# Calculated elastic constant C13, effective hole mass and minimum direct gap of crystals that contain aluminium

Each row gives elastic constant C13, effective hole mass and minimum direct gap for one of 14 crystals that contain aluminium. The values come from r2SCAN calculations in the unnamed code.

\begin{tabular}{lrrr}
\hline
crystal & C13 (GPa) & hole mass (mₑ) & minimum direct gap (eV) \\
\hline
AlGa2Sb2As (P3m1) & 27.8 & 0.121 & 0.617 \\
AlGaInN3 (P6\_3mc) & 97.6 & 0.528 & 1.330 \\
AlGaInP3 (P6\_3mc) & 38.3 & 0.327 & 1.462 \\
Al3CuP2S2 (P-4m2) & 68.6 & 0.816 & 1.520 \\
Sc3AlN4 (R-3m) & 93.1 & 0.419 & 1.916 \\
AlInP2 (I-42d) & 60.6 & 0.291 & 1.995 \\
ScAlBi2O6 (P-6m2) & 131.8 & 1.438 & 2.033 \\
Al3As2P (I-4m2) & 59.1 & 0.298 & 2.193 \\
AlAs (wurtzite) & 34.8 & 0.328 & 2.296 \\
ScAl3Ga2N6 (P3m1) & 106.8 & 0.748 & 3.505 \\
MgAlInO4 (R3m) & 119.9 & 2.549 & 3.521 \\
LuAlGa2O6 (R3) & 109.7 & 2.740 & 4.410 \\
Al3InO6 (R3) & 113.8 & 2.126 & 4.572 \\
LuAl3O6 (R3) & 103.3 & 2.450 & 5.987 \\
\hline
\end{tabular}

ScAlBi2O6 and AlGa2Sb2As mark the two ends of the elastic constant C13 range. The value is 131.8 GPa for ScAlBi2O6 and 27.8 GPa for AlGa2Sb2As. The effective hole mass and the elastic constant C13 tend to increase together in this table.

AlAs and AlInP2 go against this tendency. AlAs has the larger effective hole mass of the two (0.328 mₑ against 0.291 mₑ). Yet its elastic constant C13 is lower: 34.8 GPa against 60.6 GPa. Mean elastic constant C13: 40.6 GPa for the 3 crystals that contain arsenic, 94.9 GPa for the rest.